## Sheets that contain chlorine: energy above the bulk, band gap and layer spacing

Take 6 sheets that contain chlorine. Their energy above the bulk, band gap and layer spacing were worked out with vdW-DF-C09 in SIESTA 5.4.2, and that is what the table shows.

| crystal | energy above the bulk (J/m²) | band gap (eV) | layer spacing (Å) |
|---|---|---|---|
| CrClO | 0.32 | 0.552 | 7.594 |
| VBrClO | 0.41 | 0.000 | 6.000 |
| Ag4I2BrCl | 0.38 | 1.376 | 5.847 |
| CrCl3 | 0.39 | 1.659 | 5.579 |
| YCl | 0.37 | 0.000 | 9.152 |
| ZrNCl | 0.31 | 1.738 | 9.145 |

On the whole, the higher the energy above the bulk, the smaller the layer spacing, as a rule rather than without fail. The tendency does not hold for every pair. VBrClO has the higher energy above the bulk (0.41 J/m² against 0.38 J/m² for Ag4I2BrCl), yet its layer spacing of 6.000 Å is larger than that of Ag4I2BrCl, at 5.847 Å. If you run down the column, YCl has the largest layer spacing at 9.152 Å, and CrCl3 has the smallest at 5.579 Å.